The rows hold 7 crystals of space group F-43m. Their density and volume per atom are calculated values, obtained with PBE in VASP 6.6.1. The mean atomic mass was not computed. It is read off the chemical formula.

```
crystal  density (g/cm³)  mean atomic mass (u)  volume per atom (Å³)
YTl4P              9.155                 156.2                  28.3
NbSnSe4            6.822                  87.9                  21.4
Y5N                4.120                  76.4                  30.8
Ge5As              6.020                  73.0                  20.1
SrAl4Bi            4.891                  67.4                  22.9
Zn4BeO             5.581                  47.8                  14.2
Sc4AlAs            3.525                  47.0                  22.1
```

Mean atomic mass and density go together, as a rule. A higher mean atomic mass mostly comes with a higher density. One exception is Y5N. Its mean atomic mass is higher than that of Zn4BeO, 76.4 u against 47.8 u. Yet its density is lower, 4.120 g/cm³ against 5.581 g/cm³.

Why is Y5N the less dense one? Its atoms occupy more volume, 30.8 Å³ against 14.2 Å³ for Zn4BeO. That outweighs their greater mass, since density is mass over volume. The highest density belongs to YTl4P (9.155 g/cm³), and the lowest density to Sc4AlAs (3.525 g/cm³).